# Calculated electron affinity, ionisation energy, mean nearest-neighbour distance and band gap for a set of films that contain gallium

Tabulated are calculated electron affinity, ionisation energy, mean nearest-neighbour distance and band gap (PBE, GPAW 26.7.0) for 12 films that contain gallium.

\begin{tabular}{lrrrrrr}
\hline
crystal & crystal structure & film & electron affinity (eV) & ionisation energy (eV) & mean nearest-neighbour distance (Å) & band gap (eV) \\
\hline
Ga2SbAs(110) & – & 8 Å, Sb at the surface & 3.82 & 4.29 & 2.50 & 0.5 \\
Ga3SbAs2(11-20) & P3m1 & 6.3 Å & 4.59 & 4.90 & 2.52 & 0.3 \\
Ga2AsP(11-20) & R3m & 11.8 Å & 4.02 & 5.12 & 2.41 & 1.1 \\
GaInAs2(11-20) & R3m & 6.3 Å & 4.53 & 4.98 & 2.53 & 0.5 \\
Ga2SiTe(11-20) & P3m1 & 4.1 Å & 3.79 & 5.22 & 2.47 & 1.4 \\
Ga2InAs3(11-20) & P3m1 & 6.3 Å & 4.55 & 5.00 & 2.52 & 0.4 \\
GaAs(110) & – & 8 Å, As at the surface & 3.89 & 4.88 & 2.47 & 1.0 \\
GaSb(110) & zinc blende & 17.6 Å & 4.08 & 4.49 & 2.68 & 0.4 \\
GaAlAs2(100) & P-4m2 & 18.3 Å & 4.15 & 5.09 & 2.48 & 0.9 \\
LiGaS2(110) & I-42d & 8.0 Å & 3.60 & 6.35 & 2.29 & 2.7 \\
LiGaSe2(11-20) & – & 8 Å, Se at the surface & 4.40 & 5.75 & 2.39 & 1.3 \\
CsGaS2(001) & C2/c & 11.1 Å & 2.59 & 5.24 & 2.60 & 2.6 \\
\hline
\end{tabular}

Extremes of electron affinity: Ga3SbAs2(11-20) at 4.59 eV and CsGaS2(001) at 2.59 eV. Crystals with a larger band gap mostly have a smaller electron affinity. One departure: LiGaSe2(11-20) exceeds Ga2SbAs(110) in band gap (1.3 eV against 0.5 eV), while its electron affinity of 4.40 eV is larger than the 3.82 eV of Ga2SbAs(110).